For 12 crystals of four elements, the degree of spin polarisation near the Fermi level, density of states near the Fermi level and net spin moment per atom were calculated with PBEsol using GPAW, and the table gives the results.

| crystal | degree of spin polarisation (%) | DOS within 0.2 eV of the Fermi level (states/eV per atom) | net moment per atom (μB) |
|---|---|---|---|
| Mn2NClF2 (Pmmm) | 39.1 | 0.54 | 1.0 |
| MnCrAsP (P3m1) | 6.2 | 0.79 | 0.9 |
| MnCoCu5Pd (Pmm2) | 30.3 | 0.62 | 0.6 |
| Mn3In2Ru3C2 (P-4m2) | 26.4 | 0.65 | 0.6 |
| Cr2GaCuSe6 (R3) | 54.3 | 0.34 | 0.4 |
| La2MnAlO6 (C2/m) | 99.9 | 0.16 | 0.4 |
| BaCaRu2O6 (I-42m) | 12.6 | 0.58 | 0.3 |
| VPdPtSi (Pmc2_1) | 28.9 | 0.85 | 0.3 |
| Ba2VCrS6 (P-3m1) | 53.1 | 0.38 | 0.3 |
| Co2Pt2SiGe (P-6m2) | 14.7 | 0.70 | 0.2 |
| VGaGeC (P3m1) | 17.0 | 0.63 | 0.2 |
| Ca2MgOsO6 (Fm-3m) | 27.2 | 0.45 | 0.1 |

At 0.85 states/eV per atom, the density of states near the Fermi level of VPdPtSi is the highest in the set, and at 0.16 states/eV per atom, that of La2MnAlO6 is the lowest. Where the density of states near the Fermi level is higher, the degree of spin polarisation near the Fermi level is usually lower. Compare VPdPtSi with BaCaRu2O6: the density of states near the Fermi level is 0.85 states/eV per atom against 0.58 states/eV per atom, while the degree of spin polarisation near the Fermi level is 28.9 % against 12.6 %, so VPdPtSi has the higher degree of spin polarisation near the Fermi level despite the higher density of states near the Fermi level.